Table of band gap and volume per atom for crystals with the zinc-blende structure

Here the calculated band gap and volume per atom are shown for 10 crystals with the zinc-blende structure. The values come from PBEsol+SOC calculations carried out in VASP 6.6.1. The mean atomic mass in the table is not a result of the calculations. It follows directly from the chemical formula.

```
crystal  mean atomic mass (u)  band gap (eV)  volume per atom (Å³)
SiGe                       50           0.41                21.486
ZnSe                       72           1.10                22.430
GaAs                       72           0.32                22.662
AlAs                       51           1.24                22.927
TaGe                      127           0.00                24.343
InP                        73           0.54                25.367
InAs                       95           0.00                28.241
GeSn                       96           0.00                28.817
AlSb                       74           0.92                29.352
HgTe                      164           0.00                34.402
```

- The largest volume per atom in the table belongs to HgTe (34.402 Å³), and the smallest to SiGe (21.486 Å³).
- The mean atomic mass mostly follows the volume per atom, so that a larger volume per atom tends to come with a higher mean atomic mass.
- TaGe and AlSb are one counterexample. The volume per atom of AlSb (29.352 Å³) is larger than that of TaGe (24.343 Å³), but the mean atomic mass of AlSb (74 u) is lower than that of TaGe (127 u).
- No steady trend in the volume per atom is seen in the series AlAs 22.927 Å³, GaAs 22.662 Å³, InAs 28.241 Å³, even though only one element is replaced by the next one down its group.